Minimum direct gaps computed for crystals that contain carbon

We calculated the minimum direct gaps of 11 crystals that contain carbon with G0W0@PBEsol, using VASP 6.6.1. The results are listed below. Structure relaxation was done separately, with PBE, before these runs. The column for mean atomic mass comes from the formula, not from the calculations.

```
crystal    structure  minimum direct gap (eV)  mean atomic mass (u)
Si2CO6            C2                      9.0                    18
Si3CO8          Cmmm                      4.0                    19
SiC             P3m1                      3.8                    20
MgAl2C2        P-3m1                      3.8                    20
Al2CS            R3m                      2.7                    25
Si3PbC4         P3m1                      1.8                    42
Cs2PtC2        P-3m1                      1.7                    97
ZrSiC2           R3m                      1.4                    36
SiPbC2          P3m1                      1.2                    65
SnC           P6_3mc                      1.1                    65
SnC      zinc blende                      1.1                    65
```

Compared pair by pair, the crystal whose mean atomic mass is higher usually has the smaller minimum direct gap. The tendency does not hold for Cs2PtC2 and SiPbC2. Although Cs2PtC2 has a higher mean atomic mass (97 u against 65 u), its minimum direct gap of 1.7 eV is larger than the 1.2 eV of SiPbC2.